The table below lists the change in volume per atom and distance to the site's neighbours of 19 point defects in crystals that contain nitrogen, all calculated with MACE-MPA-0 in MACE.

| crystal | crystal structure | defect | change in volume (%) | mean distance to neighbours (Å) |
|---|---|---|---|---|
| ZrN | rock salt | V-doped, cell of 32 atoms | -1.32 | 2.25 |
| GaInN2 | P3m1 | C-doped, +0.75% biaxial strain in the (0001) plane, cell of 36 atoms | 0.29 | 2.06 |
| YSc2Al2N5 | R3m | Zr-doped, cell of 40 atoms | 0.36 | 2.24 |
| Ti2AlN | P6_3/mmc | 25% Zn | 0.40 | 2.92 |
| Zr2Hf5N7 | C2/m | 14.3% O | 0.71 | 2.37 |
| ScInN2 | Cm | C-doped, cell of 36 atoms | 0.72 | 2.16 |
| AlGa3In4N8 | P3m1 | Pb-doped, cell of 48 atoms | 0.78 | 2.23 |
| TaWN2 | Pmm2 | 12.5% Hf, +1% biaxial strain in the (010) plane | 0.91 | 2.24 |
| SiGe4SnN8 | C2/m | 6.25% C | 0.93 | 1.99 |
| Zr2TiN3 | Immm | 16.7% O | 1.02 | 2.36 |
| ZnGeN2 | Pna2_1 | Au-doped, cell of 32 atoms | 1.50 | 2.28 |
| TiNb2N3 | Cmcm | Hf-doped, cell of 24 atoms | 1.72 | 2.22 |
| Sc2GaN3 | P-3m1 | Sn-doped, cell of 24 atoms | 2.22 | 2.21 |
| YAl7N8 | Cmmm | 12.5% C | 2.40 | 2.14 |
| B8PN7 | Pm | 6.25% Si | 2.85 | 1.71 |
| AlN | wurtzite | Br-doped, cell of 72 atoms | 2.89 | 2.38 |
| Si5GeN8 | Pm | S-doped, cell of 28 atoms | 3.50 | 2.11 |
| Hf2TiCN2 | P3m1 | Ge-doped, cell of 24 atoms | 4.62 | 2.43 |
| Si3N4 | P6_3/m | Ce-doped, cell of 28 atoms | 6.29 | 2.11 |

The smallest distance to the site's neighbours is found for B8PN7 with 6.25% Si (1.71 Å), the largest distance to the site's neighbours for Ti2AlN with 25% Zn (2.92 Å). Comparing the change in volume per atom with the distance to the site's neighbours across the table reveals no systematic trend.